Crystals that contain silicon, calculated electron mean free path at 300 K, product of resistivity and mean free path and c-axis Drude plasma energy

Listed here are 13 crystals that contain silicon with their electron mean free path at 300 K, product of resistivity and mean free path and c-axis Drude plasma energy. I obtained every value from r2SCAN calculations run in the unnamed plane-wave code.

```
crystal	structure	electron mean free path at 300 K (nm)	resistivity × mean free path (×10⁻¹⁶ Ω m²)	c-axis Drude plasma energy (eV)
TaSiP	P4/nmm	8	34.2	2.604
HfCu2Si2	I4/mmm	13	26.3	2.766
Ni2Pd2SiGe	P4mm	27	26.2	3.411
BaAlSi	P-6m2	3	22.5	2.308
NiRuSi2	P4mm	8	21.6	3.617
Zr2Si	I4/mcm	10	19.4	4.693
WSi	WC type	13	18.0	4.510
Ta2Si	I4/mcm	5	17.0	4.088
Ti2SiN	R3m	12	14.2	1.963
HfCo2Si2	I4/mmm	11	12.7	5.734
VSi2	I4/mmm	11	11.4	4.405
HfNi2Si2	I4/mmm	9	9.7	6.722
Cu3Si	I4/mmm	17	9.3	6.655
```

On the whole, the c-axis Drude plasma energy falls as the product of resistivity and mean free path rises, though not for every pair. The tendency does not hold for Ni2Pd2SiGe and Ti2SiN. Although Ni2Pd2SiGe has the larger product of resistivity and mean free path, 26.2 ×10⁻¹⁶ Ω m² compared with 14.2 ×10⁻¹⁶ Ω m², its c-axis Drude plasma energy of 3.411 eV is higher than the 1.963 eV of Ti2SiN.